## Results for crystals of space group P6_3/mmc: mean nearest-neighbour distance and density of states near the Fermi level

For 13 crystals of space group P6_3/mmc, the mean nearest-neighbour distance and density of states near the Fermi level were calculated with r2SCAN, using the unnamed plane-wave code, and are collected in the table. Unlike the other columns, the mean atomic mass follows from the formula alone.

| crystal | mean nearest-neighbour distance (Å) | DOS within 0.2 eV of the Fermi level (states/eV per atom) | mean atomic mass (u) |
|---|---|---|---|
| Pt | 2.761 | 1.645 | 195.08 |
| Ir3Mo | 2.707 | 0.570 | 168.15 |
| Ag3Pt | 2.842 | 0.269 | 129.67 |
| VRu3 | 2.612 | 1.322 | 88.54 |
| Zr2InC | 2.522 | 0.259 | 77.32 |
| ScInCu | 2.749 | 0.694 | 74.44 |
| NiCu3 | 2.496 | 0.456 | 62.33 |
| Ti2SnC | 2.342 | 0.435 | 56.61 |
| Nb2AlC | 2.355 | 0.370 | 56.20 |
| NiAgO2 | 1.982 | 0.408 | 49.64 |
| V2GaC | 2.180 | 0.564 | 45.90 |
| TiMoN2 | 2.145 | 0.595 | 42.96 |
| Sc2GaC | 2.474 | 0.574 | 42.91 |

Where the mean nearest-neighbour distance is larger, the mean atomic mass is usually higher too. One exception is given by Sc2GaC and NiAgO2, with values of mean nearest-neighbour distance of 2.474 Å and 1.982 Å and values of mean atomic mass of 42.91 u and 49.64 u. Here the crystal with the larger mean nearest-neighbour distance, Sc2GaC, has the lower mean atomic mass.

Ag3Pt shows the largest mean nearest-neighbour distance of the table and NiAgO2 the smallest. Although the mean nearest-neighbour distance is almost equal for Pt (2.761 Å) and ScInCu (2.749 Å), the mean atomic mass differs clearly, at 195.08 u against 74.44 u.